Table of mean nearest-neighbour distance and density for crystals of space group R-3m

Values of mean nearest-neighbour distance and density for 10 crystals of space group R-3m are given below. They were computed with the unnamed plane-wave code using PBEsol. Mean atomic mass is derived from the formula, not from the calculations.

```
crystal     mean nearest-neighbour distance (Å)  mean atomic mass (u)  density (g/cm³)
K5CuSb2                                    3.14                  62.8            2.992
Cs3KI2Br2                                  3.58                 106.4            3.713
InP                                        2.39                  72.9            4.749
Sn6As3P                                    2.83                  96.8            5.476
InAlN2                                     2.14                  42.5            6.767
NbVC2                                      2.13                  42.0            7.038
CuAgI2                                     2.86                 106.3            7.272
CaPtO2                                     1.99                  66.8            7.581
TiNb2Co4Ag                                 2.48                  72.2            8.987
Nb2CrMo3                                   2.68                  87.6            9.125
```

The largest mean nearest-neighbour distance in the table is that of Cs3KI2Br2 (3.58 Å), the smallest that of CaPtO2 (1.99 Å). The data show a general tendency for mean nearest-neighbour distance to increase as mean atomic mass increases. One exception: mean atomic mass is 72.9 u for InP and 62.8 u for K5CuSb2, while mean nearest-neighbour distance is 2.39 Å for InP and 3.14 Å for K5CuSb2, so the mean nearest-neighbour distance of InP is smaller despite its higher mean atomic mass. Likewise, CaPtO2 (mean atomic mass 66.8 u, mean nearest-neighbour distance 1.99 Å) and InAlN2 (mean atomic mass 42.5 u, mean nearest-neighbour distance 2.14 Å) do not follow the tendency: CaPtO2 has the higher mean atomic mass, but its mean nearest-neighbour distance is smaller. With mean atomic mass values of 106.4 u and 106.3 u, Cs3KI2Br2 and CuAgI2 are close in mean atomic mass. Their mean nearest-neighbour distance differs clearly: 3.58 Å against 2.86 Å.